Band gap and effective hole mass for a set of crystals of 5 elements

Calculations with r2SCAN, performed in VASP, yield the band gap and effective hole mass of the 9 crystals of 5 elements listed below. The geometries on which these values rest were obtained by relaxation with PBEsol. No calculation enters the mean atomic mass, which is given by the formula of each crystal.

```
crystal         structure  band gap (eV)  hole mass (mₑ)  mean atomic mass (u)
BaSrHfTiO6           Pmmm           2.81            1.23                 54.73
Zr2HfTiS6O2            C2           0.90            0.75                 52.76
Sr3HfTiSnO9          Amm2           3.26            1.29                 50.13
Zr2HfTiS4O4            C2           0.84            0.35                 50.09
Al12BiSb2As3P6         P1           0.87            0.26                 49.45
Y4Sc2GaInN8            Cm           1.20            0.63                 46.38
ZrHfSiGeO8             P2           4.79            1.52                 41.54
ZrHfTiSiO8            I-4           3.56            2.38                 39.47
Ca2MgP2H4O10          P-1           6.36            2.98                 17.39
```

Crystals with a larger effective hole mass tend to have a larger band gap as well. Of Zr2HfTiS6O2 and Y4Sc2GaInN8, it is Zr2HfTiS6O2 that has the larger effective hole mass (0.75 mₑ, against 0.63 mₑ for Y4Sc2GaInN8). Its band gap, however, is smaller: 0.90 eV against 1.20 eV. The band gap ranges from 0.84 eV for Zr2HfTiS4O4 to 6.36 eV for Ca2MgP2H4O10.